Listed here are 12 films that contain oxygen together with their electron affinity and band gap, each value having been calculated at the WC level in GPAW 26.7.0. The atomic positions and cell shapes had been optimized beforehand with PBEsol.

| crystal | crystal structure | film | electron affinity (eV) | band gap (eV) |
|---|---|---|---|---|
| KBrO3(11-20) | R3m | 5.9 Å | 2.13 | 4.505 |
| Li2GeO3(100) | Cmc2_1 | 9.6 Å | 2.30 | 3.731 |
| HfO2(101) | P4_2/nmc | 11.7 Å | 2.65 | 4.167 |
| MgZnO2(001) | – | 11 Å, Zn at the surface | 3.10 | 1.431 |
| ScAuO2(10-10) | P6_3/mmc | 11.2 Å | 3.34 | 1.927 |
| TeO2(101) | P4_12_12 | 8.1 Å | 3.50 | 2.165 |
| InCu3O2(0001) | R-3m | 6.5 Å | 3.74 | 1.037 |
| YNbO4(001) | P2/c | 10.5 Å | 3.74 | 3.473 |
| Zr3Sn2O10(110) | – | 7 Å, Sn at the surface | 4.26 | 2.615 |
| HfTiO4(100) | Pmma | 5.8 Å | 4.42 | 2.187 |
| SnO2(001) | rutile | 8.0 Å | 5.90 | 0.576 |
| GeSnO4(010) | Cmmm | 9.8 Å | 6.25 | 0.846 |

A larger band gap is usually accompanied by a smaller electron affinity in this table. An exception is Zr3Sn2O10(110) compared with MgZnO2(001). Its band gap is larger: 2.615 eV versus 1.431 eV. Its electron affinity is larger: 4.26 eV versus 3.10 eV. The same irregularity appears in the comparison of YNbO4(001) with ScAuO2(10-10), where YNbO4(001) combines the larger band gap (3.473 eV, against 1.927 eV) with an electron affinity that is larger (3.74 eV, against 3.34 eV).